Computed density and volume per atom across crystals of space group R3m

For 15 crystals of space group R3m, I calculated density and volume per atom with PET-OMat-S in UPET 0.3.1, and the table collects them. Mean atomic masses are taken from the formulas rather than calculated.

```
crystal,mean atomic mass (u),density (g/cm³),volume per atom (Å³)
Sc2SeC,45.22,3.5,21.336
In2AsN,79.64,5.9,22.312
Co3NiRu,67.31,9.6,11.623
CoNiPdWSi8,52.71,6.0,14.497
Nb2W2Mo3,120.19,11.7,17.061
GeSnSeS,75.59,5.1,24.713
Ni3IrSn4,105.39,10.0,17.493
Hg2AsCl,127.89,6.6,32.215
SrZnTeSe,89.89,5.3,28.120
Ge3PbTe4,116.94,6.2,31.207
GaBSbN,54.08,5.8,15.568
CrAgTe2,103.77,6.5,26.442
Li2Co3NiO8,26.95,4.7,9.557
Ga7Sb6N,88.04,5.3,27.502
Ga5As2N3,54.05,5.6,15.972
```

- Hg2AsCl has the largest volume per atom here (32.215 Å³), and Li2Co3NiO8 the smallest (9.557 Å³).
- There is a tendency for mean atomic mass and volume per atom to rise together: where the mean atomic mass is higher, the volume per atom is usually larger too.
- An exception shows up with Nb2W2Mo3, whose mean atomic mass of 120.19 u is higher than that of Ga7Sb6N (88.04 u). Its volume per atom, 17.061 Å³, is nonetheless smaller than the 27.502 Å³ of Ga7Sb6N.
- Splitting the table, the 3 crystals that contain cobalt average 11.892 Å³ in volume per atom, and the others 23.328 Å³.